Results for crystals with the rock-salt structure: lattice parameter a and band gap

I ran TM calculations in VASP for 11 crystals with the rock-salt structure, and the table gives their lattice parameter a and band gap. The mean atomic mass column is derived from the formulas, not from the calculations.

```json
[
  {"crystal": "ZnSe", "a (Å)": 5.276, "mean atomic mass (u)": 72.2, "band gap (eV)": 0.00},
  {"crystal": "ZnTe", "a (Å)": 5.651, "mean atomic mass (u)": 96.5, "band gap (eV)": 0.00},
  {"crystal": "CdO", "a (Å)": 4.724, "mean atomic mass (u)": 64.2, "band gap (eV)": 0.00},
  {"crystal": "ZnS", "a (Å)": 5.042, "mean atomic mass (u)": 48.7, "band gap (eV)": 0.00},
  {"crystal": "LiO", "a (Å)": 4.001, "mean atomic mass (u)": 11.5, "band gap (eV)": 0.00},
  {"crystal": "SnSb", "a (Å)": 6.052, "mean atomic mass (u)": 120.2, "band gap (eV)": 0.00},
  {"crystal": "YN", "a (Å)": 4.887, "mean atomic mass (u)": 51.5, "band gap (eV)": 0.21},
  {"crystal": "MgTe", "a (Å)": 5.893, "mean atomic mass (u)": 76.0, "band gap (eV)": 0.64},
  {"crystal": "ZnO", "a (Å)": 4.295, "mean atomic mass (u)": 40.7, "band gap (eV)": 0.84},
  {"crystal": "SrO", "a (Å)": 5.171, "mean atomic mass (u)": 51.8, "band gap (eV)": 3.13},
  {"crystal": "CaO", "a (Å)": 4.812, "mean atomic mass (u)": 28.0, "band gap (eV)": 3.60}
]
```

Of the crystals in the table, SnSb has the largest lattice parameter a, at 6.052 Å, and LiO has the smallest lattice parameter a, at 4.001 Å. Crystals with a higher mean atomic mass mostly have a larger lattice parameter a as well.

Against this trend, CdO has a lattice parameter a of 4.724 Å, which is smaller than the 5.042 Å of ZnS, although its mean atomic mass of 64.2 u is higher than the 48.7 u of ZnS. Along ZnO 4.295 Å, ZnS 5.042 Å, ZnSe 5.276 Å, ZnTe 5.651 Å, where one element moves down its group, the lattice parameter a rises step by step. I split the table into the 5 crystals that contain oxygen and the others. The mean lattice parameter a is 4.601 Å in the first group and 5.467 Å in the second.